Sheets that contain antimony, with ionisation energy, electron affinity and band gap

Given below are ionisation energy, electron affinity and band gap of 15 sheets that contain antimony, as calculated with PBE using VASP. A separate PBEsol relaxation preceded these calculations.

\begin{tabular}{lrrr}
\hline
crystal & ionisation energy (eV) & electron affinity (eV) & band gap (eV) \\
\hline
Sb2Se3 & 5.36 & 4.815 & 0.543 \\
SbBrO & 6.36 & 4.626 & 1.737 \\
BiSbTeS2 & 5.98 & 4.783 & 1.194 \\
BiSbTeSe2 & 5.57 & 4.664 & 0.902 \\
Bi3Sb3Te2Se3S4 & 5.53 & 4.769 & 0.757 \\
SrSbSe2Cl & 5.36 & 4.988 & 0.367 \\
GeSnSb4Te8 & 4.61 & 4.109 & 0.497 \\
Bi2Sb2Te2SeS3 & 5.84 & 4.746 & 1.092 \\
GeSnSb4Te6Se2 & 4.80 & 4.263 & 0.538 \\
Bi4Sb2Se9 & 5.59 & 4.909 & 0.677 \\
SbP & 3.95 & 3.680 & 0.268 \\
GeSnSb4Se8 & 5.10 & 4.770 & 0.326 \\
GeSnSb4Te4Se4 & 4.82 & 4.634 & 0.188 \\
GeSnSb4Te2Se6 & 5.15 & 4.740 & 0.410 \\
ScSnSbTe4 & 5.04 & 4.172 & 0.866 \\
\hline
\end{tabular}

A higher ionisation energy mostly goes with a larger band gap here. Compare SrSbSe2Cl (ionisation energy 5.36 eV, band gap 0.367 eV) with ScSnSbTe4 (ionisation energy 5.04 eV, band gap 0.866 eV). SrSbSe2Cl has the higher ionisation energy, yet the smaller band gap. The band gap ranges from 0.188 eV for GeSnSb4Te4Se4 to 1.737 eV for SbBrO.